Each row gives formation energy, net spin moment per atom, density and mean nearest-neighbour distance for one of 16 crystals of space group R-3m that contain oxygen. The numbers were calculated with PBE, using VASP.

```
crystal     formation energy (eV/atom)  net moment per atom (μB)  density (g/cm³)  mean nearest-neighbour distance (Å)
Li2MgMn3O8                     -2.0336                     0.643            3.894                                 1.93
Mn3BiO8                        -1.4677                     0.667            5.315                                 1.95
Li3VNi3O8                      -1.5012                     0.267            4.433                                 1.96
Li4MnCo3O8                     -1.5884                     0.125            4.835                                 1.99
Li4Co3RuO8                     -1.4216                     0.062            5.223                                 2.00
Li2NbFe3O8                     -1.7394                     1.004            4.297                                 2.00
Co7AgO8                        -0.5829                     0.029            6.896                                 2.03
CrAgO2                         -1.3550                     0.750            6.474                                 2.04
Li3NbFe3O8                     -1.7565                     0.933            4.342                                 2.06
YMn2O4                         -2.1530                     1.286            4.831                                 2.08
MgNiO2                         -1.6744                     0.500            5.057                                 2.11
MgFeO2                         -1.7997                     1.000            4.778                                 2.12
MgMnO2                         -1.9832                     1.250            4.432                                 2.16
Ni2SO                          -0.3647                     0.000            6.157                                 2.21
Mn2SO                          -0.8677                     0.000            4.849                                 2.33
Eu2SeO                         -2.3004                     3.494            7.660                                 2.71
```

On the whole, the formation energy is lower in crystals whose net spin moment per atom is larger. Li2NbFe3O8 breaks the pattern when set beside Li2MgMn3O8. Its net spin moment per atom is larger (1.004 μB against 0.643 μB). Its formation energy, however, is higher (-1.7394 eV/atom against -2.0336 eV/atom). Ni2SO has the highest formation energy here (-0.3647 eV/atom). Eu2SeO has the lowest (-2.3004 eV/atom).